# Change in volume per atom, distance to the site's neighbours and maximum gap near the Fermi level across point defects in crystals that contain oxygen

The table below has 15 point defects in crystals that contain oxygen in it. The columns are change in volume per atom, distance to the site's neighbours and maximum gap near the Fermi level. None of it is measured. It all comes from r2SCAN runs in VASP.

\begin{tabular}{lrrrrr}
\hline
crystal & crystal structure & defect & change in volume (\%) & mean distance to neighbours (Å) & max. gap near the Fermi level (eV) \\
\hline
Ag2O & Cmme & 25\% N, +1.6\% biaxial strain in the (110) plane & -2.10 & 2.0145 & 0.359 \\
K2TaSbO6 & P4/mmm & 8.33\% N & 1.29 & 2.0140 & 0.533 \\
AgSbO3 & Fd-3m & Sn-doped, cell of 40 atoms & 0.28 & 2.0499 & 0.907 \\
Cr2CoO4 & spinel & Sb-doped, cell of 28 atoms & 4.52 & 2.1169 & 0.914 \\
Cu2O & Pn-3m & 25\% N & -0.89 & 1.8130 & 0.992 \\
BiSbO4 & Cmmm & F-doped, cell of 24 atoms & 2.02 & 1.9830 & 1.087 \\
KAgO2 & Cmcm & 25\% Sr & -2.16 & 2.5537 & 1.157 \\
Si2GeSnO8 & Pm & 6.25\% N & 0.94 & 1.8552 & 1.685 \\
Mg2Al3GaO8 & Cm & Sn-doped, cell of 28 atoms & 5.24 & 2.2544 & 2.476 \\
Rb2MoO4 & C2/m & N-doped, cell of 28 atoms & 0.88 & 1.8487 & 2.690 \\
Ta2O5 & Cmmm & 5\% H & 0.20 & 2.0067 & 2.808 \\
LiTaO3 & R3c & Be-doped, cell of 40 atoms & -1.12 & 2.2306 & 4.032 \\
TaPO5 & C2/c & As-doped, cell of 28 atoms & 1.83 & 1.6817 & 4.161 \\
HfO2 & rutile & 6.25\% F & 1.02 & 2.2513 & 4.569 \\
MgO & rock salt & 12.5\% F & 6.46 & 2.2049 & 4.592 \\
\hline
\end{tabular}

What about the distance to the site's neighbours and the maximum gap near the Fermi level? In this table I don't see a clear link between them. F-doped BiSbO4 and Ta2O5 with 5% H have nearly equal distances to the site's neighbours, 1.9830 Å and 2.0067 Å. Their maximum gaps near the Fermi level differ clearly, 1.087 eV and 2.808 eV. Which crystal has the largest distance to the site's neighbours? That's KAgO2 with 25% Sr, at 2.5537 Å. The smallest belongs to As-doped TaPO5, at 1.6817 Å.